**Table of maximum zone-centre phonon frequency without LO shift, Debye temperature, longitudinal speed of sound and shear modulus for crystals that contain germanium**

This entry collects the maximum zone-centre phonon frequency without LO shift, Debye temperature, longitudinal speed of sound and shear modulus of 13 crystals that contain germanium. The values are results of MACE-MPA-0 calculations performed with MACE 0.3.16.

| crystal | structure | max. phonon at Γ, no LO shift (cm⁻¹) | elastic Debye temperature (K) | longitudinal speed of sound (km/s) | shear modulus (GPa) |
|---|---|---|---|---|---|
| Al2SiGeO7 | Cm | 1081.3 | 692 | 8.444 | 79.0 |
| Sc4GeO8 | C2/m | 665.7 | 527 | 6.869 | 52.9 |
| WMoSi2Ge2 | P4/mmm | 377.9 | 551 | 6.660 | 153.3 |
| Sc2ZnGeO6 | P-6m2 | 794.2 | 446 | 6.433 | 42.0 |
| Ni8Si7Ge | R3 | 362.4 | 448 | 6.259 | 60.9 |
| NiIrSiGe | Pmc2_1 | 373.2 | 355 | 5.018 | 68.7 |
| NiMoGe | I4mm | 177.9 | 257 | 4.779 | 30.9 |
| Ti5Ni4Pt4Ge3 | Pm | 267.0 | 260 | 4.273 | 37.5 |
| GeSn | zinc blende | 192.5 | 203 | 3.732 | 19.1 |
| Cu2GeSe3 | Cm | 240.7 | 206 | 3.702 | 16.3 |
| ZrHfSiGeSe8 | I-4 | 262.1 | 192 | 3.701 | 16.0 |
| Ge2Pb2Te3Se | Pmmm | 152.8 | 198 | 3.326 | 24.3 |
| GeSn3Pb4 | Cm | 167.6 | 106 | 2.414 | 7.7 |

The values of shear modulus lie between 7.7 GPa, found for GeSn3Pb4, and 153.3 GPa, found for WMoSi2Ge2. Crystals with a higher Debye temperature tend, on the whole, to have a higher shear modulus as well. An exception is found in Sc4GeO8 and NiIrSiGe. The Debye temperature of Sc4GeO8 is higher (527 K against 355 K), but its shear modulus, at 52.9 GPa, is lower than that of NiIrSiGe, at 68.7 GPa. The mean shear modulus is 75.6 GPa for the 5 crystals that contain silicon, as against 28.8 GPa for the rest of the table.